# Computed values of ionisation energy, mean nearest-neighbour distance, band gap and surface energy for films that contain fluorine

Calculations with r2SCAN+D3(BJ)-ATM in the unnamed code give the ionisation energy, mean nearest-neighbour distance, band gap and surface energy listed below for 9 films that contain fluorine.

```
crystal,crystal structure,film,ionisation energy (eV),mean nearest-neighbour distance (Å),band gap (eV),surface energy (J/m²)
K2NaAlF6(110),Fm-3m,5.7 Å,7.8,2.00,6.335,0.671
RbSbF6(11-20),R-3,11.6 Å,10.2,2.02,6.308,0.184
SrF2(311),fluorite,10.6 Å,7.2,2.37,6.160,1.087
KF(110),rock salt,20.6 Å,5.9,2.61,5.521,0.554
BaZnF4(010),Cmc2_1,14.6 Å,7.6,2.10,5.416,0.426
Li2TiF6(001),P4_2/mnm,13.6 Å,8.8,1.89,5.148,0.405
KCaCO3F(11-20),P-6m2,12.9 Å,6.0,1.76,4.702,0.621
KSrCO3F(11-20),P-6m2,13.1 Å,5.8,1.82,4.295,0.585
GaInF6(11-20),R-3,12.9 Å,10.1,1.89,4.117,0.928
```

Within this table, the surface energy and the ionisation energy appear to be unrelated. The ionisation energy ranges from 5.8 eV for KSrCO3F(11-20) to 10.2 eV for RbSbF6(11-20).